Computed mean nearest-neighbour distance and minimum direct gap: sheets that contain tellurium

In the table, 12 sheets that contain tellurium are given with their mean nearest-neighbour distance and minimum direct gap, which were obtained from LDA calculations in GPAW.

| crystal | form | mean nearest-neighbour distance (Å) | minimum direct gap (eV) |
|---|---|---|---|
| PbSb2Te2Se2 | single layer | 2.91 | 0.252 |
| HfTeSe | single layer | 2.70 | 0.703 |
| GaSbTe2S | single layer | 2.72 | 0.731 |
| Pb2TeSe | single layer | 2.86 | 0.832 |
| BiSb3Te6 | single layer | 2.98 | 0.877 |
| InSbTe2S | single layer | 2.80 | 0.882 |
| Sc2Te2Se | single layer | 2.73 | 0.973 |
| BiAsTeSe2 | single layer | 2.80 | 1.188 |
| MoTe2 | turned 180°, Te over Te | 2.68 | 1.248 |
| In4TeSeS2 | single layer | 2.55 | 1.331 |
| Mo2TeS3 | single layer | 2.42 | 1.559 |
| MoTeS | single layer | 2.49 | 1.580 |

The largest mean nearest-neighbour distance in the table is found for BiSb3Te6 (2.98 Å), the smallest for Mo2TeS3 (2.42 Å). When the crystals are compared by minimum direct gap, those with the larger values are mostly found to have a smaller mean nearest-neighbour distance. This does not hold for every pair. InSbTe2S has a larger minimum direct gap than HfTeSe (0.882 eV against 0.703 eV), but a larger mean nearest-neighbour distance (2.80 Å against 2.70 Å).